### Crystals that contain lanthanum: band gap, maximum zone-centre phonon frequency without LO shift and volume per atom

Listed are 11 crystals that contain lanthanum and their band gap, maximum zone-centre phonon frequency without LO shift and volume per atom. The calculations used LDA and were carried out in the unnamed code.

```
crystal                    band gap (eV)  max. phonon at Γ, no LO shift (cm⁻¹)  volume per atom (Å³)
LaCo2Ge (R-3m)                      0.00                                 288.4                  16.8
La2RuSbO6 (Fm-3m)                   0.00                                 692.0                  12.8
La2TiVO6 (Fm-3m)                    0.00                                 754.8                  11.3
La2AlRuO6 (Fm-3m)                   0.00                                 841.6                  11.1
La2TiMnO6 (Fm-3m)                   0.00                                 782.0                  11.0
LaPd2As2 (I4/mmm)                   0.00                                 244.5                  18.5
LaCuO2 (R-3m)                       2.35                                 675.0                  17.2
LaAl2BiO6 (P4/mmm)                  3.05                                 718.2                  10.4
LaAlO3 (cubic perovskite)           3.51                                 690.7                  10.4
La2O3 (P-3m1)                       3.73                                 447.3                  15.5
La3LuO6 (Cm)                        3.78                                 558.0                  14.7
```

Taken as a group, the 3 crystals that contain aluminium have a mean volume per atom of 10.6 Å³. The remaining crystals have a mean of 14.7 Å³. Crystals with a higher maximum zone-centre phonon frequency without LO shift tend to have a smaller volume per atom. Compare La2TiVO6 with LaAlO3. With 754.8 cm⁻¹ against 690.7 cm⁻¹, La2TiVO6 has the higher maximum zone-centre phonon frequency without LO shift. Its volume per atom, however, is larger, at 11.3 Å³ against 10.4 Å³.

Volumes calculated with LDA tend to be slightly smaller than measured ones. Densities therefore come out slightly too high.